This table holds calculated values, not measured ones: the maximum zone-centre phonon frequency without LO shift and shear modulus of 9 crystals of space group C222, obtained with PET-OMAD-S in UPET.

```
crystal,"max. phonon at Γ, no LO shift (cm⁻¹)",shear modulus (GPa)
Si3GeC2,693.0,98.76
Al6SbAsP4,417.9,37.23
HfV2Si6,417.8,115.60
TiV2Si6,414.8,121.59
Ta2WSi6,411.3,128.69
W2MoSi6,410.8,135.27
Hf2TiWSi8,409.2,107.98
ZrTa2MoSi8,406.1,112.71
ZrHf2MoSi8,385.3,101.54
```

The shear modulus ranges from 37.23 GPa for Al6SbAsP4 to 135.27 GPa for W2MoSi6. In this table I see no clear relation between the maximum zone-centre phonon frequency without LO shift and the shear modulus.

Averaged over the 3 crystals that contain tungsten, the shear modulus is 123.98 GPa, compared with 97.91 GPa for the remaining crystals. In maximum zone-centre phonon frequency without LO shift, Al6SbAsP4 and Ta2WSi6 are nearly twins (417.9 cm⁻¹ and 411.3 cm⁻¹). In shear modulus they are not, with 37.23 GPa for Al6SbAsP4 and 128.69 GPa for Ta2WSi6. Calculations of this kind do not show whether all of these crystals can be made, and some of them exist only on paper.